I used Quantum ESPRESSO 7.5 with PBEsol to calculate the band gaps of the 13 crystals that contain selenium in this table. I did not relax the structures with the method used for these numbers. They were relaxed with PBE first. The mean atomic mass in the table is not a calculated result. It follows from the formula.

| crystal | band gap (eV) | mean atomic mass (u) |
|---|---|---|
| Hg6Se5S (P3m1) | 0.00 | 135.87 |
| SnPbTeSe (R3m) | 0.19 | 133.12 |
| TiSe (NiAs type) | 0.00 | 63.42 |
| Nb2ZnSe6 (P4_2/mnm) | 0.00 | 80.56 |
| Cu2HgSiSe4 (I-4) | 0.00 | 83.96 |
| Nb2Se3 (P2_1/m) | 0.00 | 84.55 |
| MgZnSe2 (P-4m2) | 1.60 | 61.91 |
| Nb2Se5 (I4/mmm) | 0.00 | 82.95 |
| Pb12TeSeS10 (C2/m) | 0.31 | 125.57 |
| Cd5TeSeS3 (Imm2) | 0.34 | 86.48 |
| CaHgPbSe3 (P-6) | 0.26 | 114.13 |
| ZnCdTeSe (P3m1) | 0.51 | 96.09 |
| MgZnCd2Te3Se (Pm) | 0.79 | 97.03 |

In this set, knowing the mean atomic mass of a crystal tells me little about its band gap. Taking only the 4 crystals that contain zinc, I get a mean band gap of 0.73 eV, against 0.12 eV for all other entries.

PBEsol usually underestimates band gaps compared with measurement.